**Entropy at 298 K and shear modulus of selected crystals that contain phosphorus**

For 8 crystals that contain phosphorus, the entropy at 298 K and shear modulus given below were computed with Quantum ESPRESSO 7.5 at the LDA level.

```json
[
  {"crystal": "RuP2 (Pnnm)", "entropy at 298 K (J/(K·mol of atoms))": 18.9, "shear modulus (GPa)": 152},
  {"crystal": "BP (zinc blende)", "entropy at 298 K (J/(K·mol of atoms))": 9.7, "shear modulus (GPa)": 168},
  {"crystal": "AlP (zinc blende)", "entropy at 298 K (J/(K·mol of atoms))": 20.9, "shear modulus (GPa)": 47},
  {"crystal": "In2AsP (P-4m2)", "entropy at 298 K (J/(K·mol of atoms))": 35.1, "shear modulus (GPa)": 30},
  {"crystal": "AlBP2 (P-4m2)", "entropy at 298 K (J/(K·mol of atoms))": 16.0, "shear modulus (GPa)": 78},
  {"crystal": "LaP (rock salt)", "entropy at 298 K (J/(K·mol of atoms))": 33.1, "shear modulus (GPa)": 48},
  {"crystal": "OsP2 (Pnnm)", "entropy at 298 K (J/(K·mol of atoms))": 20.3, "shear modulus (GPa)": 169},
  {"crystal": "Al2AsP (P-4m2)", "entropy at 298 K (J/(K·mol of atoms))": 24.1, "shear modulus (GPa)": 44}
]
```

The data indicate an inverse tendency: where the entropy at 298 K is higher, the shear modulus is mostly lower. One departure from the trend concerns OsP2 and AlBP2: the entropy at 298 K of OsP2 is higher (20.3 J/(K·mol of atoms) versus 16.0 J/(K·mol of atoms)), yet its shear modulus (169 GPa) is higher than that of AlBP2 (78 GPa). Crystals that contain aluminium, 3 in number, show a mean shear modulus of 56 GPa, whereas the others show a mean of 113 GPa.